Crystals that contain gallium: volume per atom, formation energy and density

The table below lists the volume per atom, formation energy and density of 11 crystals that contain gallium, calculated with PBEsol in VASP.

| crystal | structure | volume per atom (Å³) | formation energy (eV/atom) | density (g/cm³) |
|---|---|---|---|---|
| LiGa2Cd | P2/m | 17.4 | -0.1291 | 6.17 |
| Sc2AlGa3N6 | P2/m | 9.9 | -0.9441 | 5.73 |
| YGa2InN4 | I-4 | 13.8 | -0.6451 | 6.02 |
| Al2Ga2SbAsP2 | Cm | 22.9 | -0.3227 | 4.10 |
| Al2Ga3InAs6 | P31m | 23.6 | -0.3200 | 4.85 |
| Ga6O | R-3m | 20.4 | -0.3161 | 5.04 |
| AlGaInN3 | P4mm | 10.9 | -0.3411 | 6.44 |
| ZnGa2SnN4 | Pm | 12.4 | -0.3079 | 6.36 |
| AlGaInP3 | Pc | 21.9 | -0.3765 | 3.85 |
| AlGa3AsN3 | R3m | 13.4 | -0.4455 | 5.46 |
| AlGa4InAs6 | Cm | 23.6 | -0.3061 | 5.11 |

Start with the extremes: the density is highest for AlGaInN3, at 6.44 g/cm³, and lowest for AlGaInP3, at 3.85 g/cm³. In most cases a crystal with a larger volume per atom than another has a lower density.

One pair that goes against it is AlGa4InAs6 (volume per atom 23.6 Å³, density 5.11 g/cm³) and AlGaInP3 (volume per atom 21.9 Å³, density 3.85 g/cm³). AlGa4InAs6 has the larger volume per atom, yet its density is higher. The heavier atoms of AlGa4InAs6 decide the matter. With a mean atomic mass of 72.52 u against 50.74 u, AlGa4InAs6 is denser than AlGaInP3 despite its larger volume per atom. Mean density: 6.00 g/cm³ for the 5 crystals that contain nitrogen, 4.85 g/cm³ for all others.